Computed mean nearest-neighbour distance, density, minimum direct gap and effective electron mass across crystals that contain carbon

The table below lists mean nearest-neighbour distance, density, minimum direct gap and effective electron mass for 6 crystals that contain carbon, all calculated with r2SCAN+D4 in VASP 6.6.1.

\begin{tabular}{lrrrrr}
\hline
crystal & structure & mean nearest-neighbour distance (Å) & density (g/cm³) & minimum direct gap (eV) & electron mass (mₑ) \\
\hline
NaAuC2N2 & R-3 & 1.52 & 4.479 & 1.6 & 0.2 \\
Mg2C & antifluorite & 2.34 & 2.553 & 2.0 & 0.3 \\
Al4CO4 & Cmc2\_1 & 1.80 & 2.767 & 4.5 & 0.4 \\
CsCN & Amm2 & 1.87 & 3.490 & 5.7 & 0.7 \\
CaCO3 & R-3c & 1.50 & 2.716 & 5.8 & 1.8 \\
H4C4NO & C2/c & 1.12 & 1.537 & 2.8 & 2.2 \\
\hline
\end{tabular}

For NaAuC2N2 the effective electron mass is 0.2 mₑ, the smallest in the set, whereas H4C4NO reaches 2.2 mₑ, the largest. Crystals with a larger minimum direct gap mostly have a larger effective electron mass as well, though not in every case. Not every crystal follows the trend. For CsCN the minimum direct gap is 5.7 eV, larger than the 2.8 eV of H4C4NO, and still its effective electron mass (0.7 mₑ) is smaller than that of H4C4NO (2.2 mₑ). The 3 crystals that contain oxygen have a mean effective electron mass of 1.5 mₑ, the others one of 0.4 mₑ.